For 8 point defects in crystals that contain gallium, the maximum gap near the Fermi level and defect formation energy were calculated with PBE using VASP 6.6.1, and the results are given below.

| crystal | crystal structure | defect | max. gap near the Fermi level (eV) | defect formation energy (eV) |
|---|---|---|---|---|
| ScGaO3 | Cm | Ga-on-Sc antisite (6-fold site), cell of 30 atoms | 2.561 | 4.40 |
| ScAlGa6O12 | P1 | O vacancy (site 11 of 12), cell of 39 atoms | 1.902 | 4.30 |
| GaAlP2 | P-4m2 | P-on-Al antisite, cell of 32 atoms | 0.806 | 3.14 |
| Ga2SeS | – | Ga vacancy (next to 1 Ga, 2 S and 1 Se), sheet, cell of 35 atoms | 1.795 | 2.72 |
| Ga3AlN4 | P-43m | Ga-on-Al antisite, cell of 32 atoms | 2.019 | 1.85 |
| Ga2Se3 | Cc | H interstitial, cell of 31 atoms | 0.934 | 1.17 |
| Ga3BAs4 | P-43m | As-on-B antisite, cell of 32 atoms | 0.610 | 0.32 |
| GaTlSeS | – | S-on-Se antisite, sheet, cell of 36 atoms | 0.481 | −0.02 |

- The defect formation energy of the Ga-on-Sc antisite in ScGaO3, 4.40 eV, is the highest value in the table, and that of the S-on-Se antisite in GaTlSeS, −0.02 eV, is the lowest.
- Crystals with a larger maximum gap near the Fermi level mostly have a higher defect formation energy as well.
- An exception is the Ga-on-Al antisite in Ga3AlN4, whose maximum gap near the Fermi level of 2.019 eV is larger than that of the P-on-Al antisite in GaAlP2 (0.806 eV), while its defect formation energy, 1.85 eV, is lower than that of the P-on-Al antisite in GaAlP2, 3.14 eV.

The defect energies are for neutral defects, with atoms exchanged with the pure elements.